A comparison of density, Young's modulus and Poisson's ratio across crystals of three elements

For 10 crystals of three elements, the density, Young's modulus and Poisson's ratio were calculated with PBEsol using VASP, and the results are gathered in the following table.

| crystal | density (g/cm³) | Young's modulus (GPa) | Poisson's ratio |
|---|---|---|---|
| Hf5GeN8 (Pm) | 8.51 | 121 | 0.3478 |
| LiTaO3 (P6_322) | 8.00 | 297 | 0.2423 |
| CdHgS2 (P4/mmm) | 7.79 | 77 | 0.3454 |
| GaIn5Sb6 (P3m1) | 5.65 | 53 | 0.2947 |
| MgZn5Te6 (P3m1) | 5.37 | 55 | 0.3071 |
| GeSnSe4 (I-4) | 4.91 | 23 | 0.2540 |
| Sr2SeO (P4/mmm) | 4.61 | 92 | 0.2266 |
| Li2AgI3 (Cmc2_1) | 4.31 | 14 | 0.3809 |
| KGeI3 (cubic perovskite) | 4.21 | 30 | 0.2631 |
| Cs3BrCl2 (P-6m2) | 3.58 | 15 | 0.3174 |

On the whole, crystals with a higher density also tend to have a higher Young's modulus, although the tendency is not without exceptions. GaIn5Sb6 runs against this tendency: its density of 5.65 g/cm³ is higher than that of Sr2SeO (4.61 g/cm³), yet its Young's modulus, 53 GPa, is lower than the 92 GPa found for Sr2SeO. Of all the crystals listed, Hf5GeN8 shows the highest density (8.51 g/cm³), while the lowest density belongs to Cs3BrCl2 (3.58 g/cm³).